Computed minimum direct gap and effective hole mass for a set of crystals that contain tellurium

With VASP 6.6.1, the minimum direct gap and effective hole mass were computed at the r2SCAN level for 11 crystals that contain tellurium, which are collected in the following table. The crystal structures used here had been relaxed beforehand with PBE+D3(BJ). No calculation is required for the mean atomic mass, which is fixed by the formula.

```
crystal            minimum direct gap (eV)  hole mass (mₑ)  mean atomic mass (u)
BiSb3Te2Se4 (Pm)                     0.459            0.12                114.53
Bi2TeSeS (R3m)                       0.378            0.14                131.32
InTe (P-6m2)                         0.622            0.15                121.21
In2TeSe (Cm)                         0.582            0.18                109.05
GaIn3TeSe3 (P3m1)                    0.747            0.19                 97.34
GaInTeSe (R3m)                       0.761            0.19                 97.78
AlGa2InTe4 (P3m1)                    1.020            0.25                 98.96
AlSbTeSe2 (R3m)                      0.562            0.29                 86.86
BiTeF (P6_3mc)                       1.625            0.41                118.53
WMoTe2Se2 (P3m1)                     1.276            0.97                115.49
WTeS (C2/m)                          1.220            0.99                114.50
```

In general, a larger minimum direct gap goes with a larger effective hole mass in this table, although the relation does not hold for every pair. One deviation is found for GaIn3TeSe3 and AlSbTeSe2. The minimum direct gap is 0.747 eV for GaIn3TeSe3 and 0.562 eV for AlSbTeSe2, while the effective hole mass is 0.19 mₑ and 0.29 mₑ, so the effective hole mass of GaIn3TeSe3 is smaller despite its larger minimum direct gap.